Below are 10 films that contain chromium. For each, the work function and density of states near the Fermi level are given. The values come from LDA calculations in CP2K 2026.2. The atomic positions and cells were relaxed with PBEsol before this step.

```
crystal,crystal structure,film,work function (eV),DOS within 0.2 eV of the Fermi level (states/eV per atom)
CrO2(100),P4_2/mnm,4.4 Å,6.01,0.373
CrB4(110),Immm,7.3 Å,5.47,0.391
CrMoCN(11-20),P3m1,7.0 Å,4.54,0.539
MnCrTe2(11-20),P-3m1,8.2 Å,4.36,0.551
Cr2SbTe(11-20),P-6m2,6.0 Å,4.47,0.573
Cr2SbAs(100),Pmn2_1,5.5 Å,4.51,0.579
MnCrAs2(010),Pmc2_1,6.1 Å,3.40,0.683
CrSn2(0001),P6_422,7.4 Å,4.41,0.740
Ti3V10Cr2C10(11-20),–,"7 Å, Cr at the surface",4.19,0.748
MgCr4Al(110),–,"8 Å, Mg at the surface",4.22,1.163
```

- The work function is largest for CrO2(100), 6.01 eV, and smallest for MnCrAs2(010), 3.40 eV.
- The density of states near the Fermi level and the work function tend to move in opposite directions. A higher density of states near the Fermi level usually comes with a smaller work function.
- An exception: Cr2SbAs(100) has a higher density of states near the Fermi level than MnCrTe2(11-20) (0.579 states/eV per atom against 0.551 states/eV per atom). Its work function is larger all the same (4.51 eV against 4.36 eV).
- The tendency also fails for MgCr4Al(110) compared with MnCrAs2(010). MgCr4Al(110) has the higher density of states near the Fermi level (1.163 states/eV per atom against 0.683 states/eV per atom). Its work function is nevertheless larger (4.22 eV against 3.40 eV).